Computed lattice parameter a and band gap for a set of crystals of space group P-42_1m that contain sulfur

We calculated the lattice parameter a and band gap of 10 crystals of space group P-42_1m that contain sulfur with PBEsol, using VASP, and collect the results in the table below.

| crystal | a (Å) | band gap (eV) |
|---|---|---|
| BeS3 | 6.0708 | 1.81 |
| MgS3 | 6.6412 | 1.71 |
| BaTeS2 | 7.2100 | 1.28 |
| TiAg4Se2S2 | 5.9846 | 1.07 |
| HfAg4Se2S2 | 6.0561 | 0.91 |
| Zn2Cd2TeSeS2 | 5.8079 | 0.79 |
| Ag4SnSe2S2 | 6.0802 | 0.00 |
| Li2GePbS4 | 5.7856 | 0.00 |
| Ag4GeSe2S2 | 6.1373 | 0.00 |
| BaTe2S | 7.4709 | 0.00 |

Within this set, the band gap and the lattice parameter a show no clear relation to each other.